**Results for palladium vacancies: defect formation energy and density of states near the Fermi level**

We computed the defect formation energy and density of states near the Fermi level of 10 palladium vacancies at the r2SCAN level in the unnamed code, and the table gathers the values.

| crystal | crystal structure | defect | defect formation energy (eV) | DOS within 0.4 eV of the Fermi level (states/eV per atom) |
|---|---|---|---|---|
| Pd5GeSn | P4/mmm | Pd vacancy (11-fold site), cell of 27 atoms | 1.4 | 0.238 |
| MnPd5Si | P4/mmm | Pd vacancy (11-fold site), cell of 27 atoms | 1.7 | 0.344 |
| Hf2Pd | antifluorite | Pd vacancy, cell of 23 atoms | 2.9 | 1.194 |
| NiPd2PtSi4 | Pm | Pd vacancy (next to 2 Pd, 2 Pt and 6 Si), cell of 31 atoms | 2.2 | 0.271 |
| Pd2Rh | CdI2 type | Pd vacancy, cell of 26 atoms | 1.3 | 1.602 |
| TiPd5Si | P4/mmm | Pd vacancy (11-fold site), cell of 27 atoms | 2.2 | 0.544 |
| Pd2PtIrSi4 | Pm | Pd vacancy (next to 2 Pd, 2 Pt and 6 Si), cell of 31 atoms | 2.1 | 0.221 |
| NbCuPd6 | P4/mmm | Pd vacancy (next to 4 Nb and 8 Pd), cell of 31 atoms | 1.7 | 0.671 |
| ScPd7As2 | I4/mmm | Pd vacancy (10-fold site), cell of 29 atoms | 0.7 | 0.377 |
| Pd2Si | Pnma | Pd vacancy (4-fold site), cell of 23 atoms | 1.7 | 0.197 |

The density of states near the Fermi level and the defect formation energy vary largely independently of each other across the table. Of all the entries, the Pd vacancy in Hf2Pd reaches the highest defect formation energy (2.9 eV), while the Pd vacancy in ScPd7As2 has the lowest defect formation energy (0.7 eV).

The energies below are for neutral defects, where atoms are exchanged with the pure elements.